# A table of maximum zone-centre phonon frequency without LO shift and density of states near the Fermi level for crystals of space group C2/m

Using PBEsol in VASP, we obtained the maximum zone-centre phonon frequency without LO shift and density of states near the Fermi level of 7 crystals of space group C2/m. The table shows them.

| crystal | max. phonon at Γ, no LO shift (cm⁻¹) | DOS within 0.2 eV of the Fermi level (states/eV per atom) |
|---|---|---|
| Ti2W5 | 291.08 | 0.8 |
| CoNi3 | 305.53 | 1.2 |
| Al5CoNi2Rh2 | 380.56 | 0.5 |
| CoSi | 437.79 | 0.4 |
| W2MoSi6 | 444.45 | 0.1 |
| ZrHf3N4 | 534.75 | 0.3 |
| Ti2WMoC4 | 726.15 | 0.3 |

Density of states near the Fermi level and maximum zone-centre phonon frequency without LO shift mostly run in opposite directions. A higher density of states near the Fermi level usually comes with a lower maximum zone-centre phonon frequency without LO shift. An exception is Ti2WMoC4. Its density of states near the Fermi level of 0.3 states/eV per atom is higher than the 0.1 states/eV per atom of W2MoSi6. Its maximum zone-centre phonon frequency without LO shift of 726.15 cm⁻¹ is higher than the 444.45 cm⁻¹ of W2MoSi6.

The 3 crystals that contain cobalt have a mean density of states near the Fermi level of 0.7 states/eV per atom. The others have a mean of 0.4 states/eV per atom. CoNi3 has the highest density of states near the Fermi level, 1.2 states/eV per atom. W2MoSi6 has the lowest density of states near the Fermi level, 0.1 states/eV per atom.